Results for crystals that contain niobium: maximum zone-centre phonon frequency without LO shift and minimum optical phonon frequency

Using UPET 0.3.1 and PET-OMat-S, we obtained the maximum zone-centre phonon frequency without LO shift and minimum optical phonon frequency of 9 crystals that contain niobium, listed in the table that follows.

```
crystal  structure  max. phonon at Γ, no LO shift (cm⁻¹)  min. optical phonon at Γ (cm⁻¹)
Nb5As6    P6_3/mcm                                257.99                              -73
NbRuN2       P-6m2                                532.97                             -196
Nb4W3         R-3m                                216.00                               32
Nb4Te3        R-3m                                220.03                              -42
NbWO5         I4mm                                920.16                             -300
TiNbCu2       Pmmm                                255.80                              115
ZrNbSi2       Immm                                370.70                               63
TaNbSi2       Immm                                378.17                              -96
Nb2W     CdI2 type                                205.85                              133
```

On the whole, the minimum optical phonon frequency falls as the maximum zone-centre phonon frequency without LO shift rises. One exception is given by TiNbCu2 and Nb4W3: the maximum zone-centre phonon frequency without LO shift is higher for TiNbCu2 (255.80 cm⁻¹) than for Nb4W3 (216.00 cm⁻¹), while the minimum optical phonon frequency is higher for TiNbCu2 (115 cm⁻¹) than for Nb4W3 (32 cm⁻¹). A negative number among the phonon frequencies in the table marks an imaginary frequency, and thus a structure that is not stable in this form.